All values in the table are calculated. They cover the substitution energy and distance to the site's neighbours of 18 bromine-doped crystals and come from PBE runs in the unnamed plane-wave code.

<table>
<tr><th>crystal</th><th>crystal structure</th><th>defect</th><th>substitution energy (eV)</th><th>mean distance to neighbours (Å)</th></tr>
<tr><td>BaIF</td><td>P4/nmm</td><td>Br-doped, cell of 24 atoms</td><td>-0.55</td><td>3.998</td></tr>
<tr><td>InBTeF4</td><td>F-43m</td><td>Br-doped, cell of 28 atoms</td><td>-1.44</td><td>3.281</td></tr>
<tr><td>Bi2Sb2As2Te7Se2</td><td>–</td><td>Br-doped, sheet, cell of 30 atoms</td><td>-0.21</td><td>3.251</td></tr>
<tr><td>Pb4TeSeS2</td><td>R3m</td><td>Br-doped, cell of 32 atoms</td><td>0.07</td><td>3.246</td></tr>
<tr><td>GeSnSb2Te5</td><td>Cm</td><td>Br-doped, cell of 36 atoms</td><td>-0.84</td><td>3.167</td></tr>
<tr><td>AuGe2SbTe5</td><td>P3m1</td><td>Br-doped, cell of 36 atoms</td><td>-0.67</td><td>3.109</td></tr>
<tr><td>Bi3SbTe3Se3</td><td>–</td><td>Br-doped, sheet, cell of 20 atoms</td><td>0.00</td><td>3.092</td></tr>
<tr><td>ScSe</td><td>I4/mmm</td><td>Br-doped, −1.6% biaxial strain in the (001) plane, cell of 32 atoms</td><td>1.59</td><td>2.902</td></tr>
<tr><td>Zn2Cd2SeS3</td><td>P3m1</td><td>Br-doped, cell of 32 atoms</td><td>0.95</td><td>2.816</td></tr>
<tr><td>HfSeS</td><td>R3m</td><td>Br-doped, cell of 24 atoms</td><td>-0.12</td><td>2.814</td></tr>
<tr><td>Ga4FeAgSe8</td><td>C2</td><td>Br-doped, cell of 28 atoms</td><td>-0.38</td><td>2.748</td></tr>
<tr><td>Cu3SbSe4</td><td>I-42m</td><td>Br-doped, cell of 32 atoms</td><td>-0.24</td><td>2.716</td></tr>
<tr><td>GaCuSeS</td><td>Cc</td><td>Br-doped, +0.75% biaxial strain in the (001) plane, cell of 32 atoms</td><td>1.42</td><td>2.702</td></tr>
<tr><td>LaMo6S8</td><td>R-3</td><td>Br-doped, cell of 30 atoms</td><td>0.71</td><td>2.692</td></tr>
<tr><td>GaSe</td><td>–</td><td>Br-doped, sheet, cell of 36 atoms</td><td>1.14</td><td>2.689</td></tr>
<tr><td>Lu2TaNbO8</td><td>P2</td><td>Br-doped, cell of 24 atoms</td><td>5.84</td><td>2.605</td></tr>
<tr><td>Mo6SnS8</td><td>R-3</td><td>Br-doped, cell of 30 atoms</td><td>0.36</td><td>2.577</td></tr>
<tr><td>Ga2S3</td><td>Cc</td><td>Br-doped, cell of 30 atoms</td><td>0.95</td><td>2.503</td></tr>
</table>

The substitution energy ranges from -1.44 eV for Br-doped InBTeF4 to 5.84 eV for Br-doped Lu2TaNbO8. The distance to the site's neighbours generally runs against the substitution energy: where one is higher, the other is usually smaller. The tendency does not hold for Br-doped ScSe against Br-doped Mo6SnS8: the substitution energy is higher for Br-doped ScSe (1.59 eV against 0.36 eV), whereas its distance to the site's neighbours is larger (2.902 Å against 2.577 Å). Defect energies refer to neutral defects, with atoms exchanged with the pure elements.